Tellurium-doped crystals and their change in volume per atom and distance to the site's neighbours

What follows is a table of 9 tellurium-doped crystals with their change in volume per atom and distance to the site's neighbours. None of the values is measured. All were calculated at the GFN1-xTB level using tblite.

| crystal | crystal structure | defect | change in volume (%) | mean distance to neighbours (Å) |
|---|---|---|---|---|
| Sn | diamond | Te-doped, cell of 32 atoms | 0.5 | 2.8699 |
| InP | rock salt | Te-doped, cell of 54 atoms | 0.7 | 2.8818 |
| Al2InAsP2 | P3m1 | Te-doped, cell of 54 atoms | 1.2 | 2.6845 |
| In4As3P | Pmm2 | Te-doped, cell of 32 atoms | 2.2 | 2.8500 |
| AlAs | wurtzite | Te-doped, cell of 36 atoms | 2.3 | 2.6573 |
| Ga4As3P | Amm2 | Te-doped, −1.5% biaxial strain in the (001) plane, cell of 32 atoms | 2.3 | 2.7130 |
| In2AsP | P-4m2 | Te-doped, cell of 32 atoms | 2.6 | 2.8499 |
| Ga2InAsP2 | I-4m2 | Te-doped, cell of 30 atoms | 3.0 | 2.6995 |
| Al2AsP | R3m | Te-doped, cell of 28 atoms | 3.7 | 2.6432 |

As a rule, though not a strict one, the crystals with a larger distance to the site's neighbours are those with a smaller change in volume per atom. One exception is Te-doped In2AsP compared with Te-doped Al2InAsP2. Although the distance to the site's neighbours of Te-doped In2AsP is larger, at 2.8499 Å against 2.6845 Å, its change in volume per atom of 2.6 % is larger than the 1.2 % of Te-doped Al2InAsP2.

The mean distance to the site's neighbours is 2.6617 Å for the 3 crystals that contain aluminium and 2.8107 Å for all the others. Of all the crystals listed, Te-doped InP has the largest distance to the site's neighbours (2.8818 Å) and Te-doped Al2AsP the smallest (2.6432 Å).